Table of estimated Vickers hardness and density for a set of crystals that contain indium

We ran PBEsol calculations in VASP for 6 crystals that contain indium. The table gives the resulting estimated Vickers hardness and density for each of them.

```
crystal              estimated Vickers hardness (GPa)  density (g/cm³)
AlGaIn2As2P2 (Fmm2)                              5.39            4.657
Al3InSb2As2 (Pmm2)                               4.55            4.490
Al2In3SbAs4 (Cm)                                 4.44            5.013
Ga5In3Sb8 (I-4m2)                                3.63            5.610
Al2GaInSbAsP2 (Cm)                               4.92            4.276
AlIn2Sb3 (Imm2)                                  3.53            5.263
```

Among these crystals, Ga5In3Sb8 has the highest density, at 5.610 g/cm³, while Al2GaInSbAsP2 has the lowest density, at 4.276 g/cm³. Crystals with a higher estimated Vickers hardness mostly have a lower density, though the trend is not strict. An exception to this trend shows up with AlGaIn2As2P2 and Al3InSb2As2. Although AlGaIn2As2P2 has the higher estimated Vickers hardness of the two (5.39 GPa against 4.55 GPa), its density is higher, at 4.657 g/cm³ against 4.490 g/cm³.